## Calculated maximum atomic spin moment, density and mean nearest-neighbour distance for crystals that contain iridium

For 9 crystals that contain iridium the maximum atomic spin moment, density and mean nearest-neighbour distance were computed with PBEsol, using VASP, and the results are listed below. The mean atomic mass is listed for reference. It is fixed by the formula rather than computed.

| crystal | max. spin moment of an atom (μB) | density (g/cm³) | mean atomic mass (u) | mean nearest-neighbour distance (Å) |
|---|---|---|---|---|
| TaIr2RuO8 (Cmm2) | 0.2 | 10.1 | 66.2 | 1.97 |
| TiIrO3 (R3c) | 0.4 | 9.1 | 57.6 | 1.98 |
| Co2Ir (I4/mcm) | 1.6 | 13.2 | 103.4 | 2.30 |
| Co7Ir3 (P3m1) | 1.6 | 13.9 | 98.9 | 2.48 |
| Fe2Ni4Ir3 (Imm2) | 2.4 | 14.3 | 102.6 | 2.51 |
| YCo3Ir2 (P6/mmm) | 1.4 | 12.2 | 108.4 | 2.56 |
| CoIr2 (Immm) | 0.7 | 19.1 | 147.8 | 2.59 |
| MnIr (P4/mmm) | 2.0 | 16.2 | 123.6 | 2.60 |
| GdIr3 (Cu3Au type) | 6.7 | 18.8 | 183.5 | 2.84 |

If you compare mean atomic masses and mean nearest-neighbour distances, the crystals with the higher mean atomic masses mostly also have the larger mean nearest-neighbour distances. The trend does not hold everywhere. TaIr2RuO8 has a higher mean atomic mass than TiIrO3 (66.2 u vs. 57.6 u), and still its mean nearest-neighbour distance (1.97 Å) is smaller than that of TiIrO3 (1.98 Å). Looking at the mean nearest-neighbour distance, the range runs from 1.97 Å for TaIr2RuO8 up to 2.84 Å for GdIr3.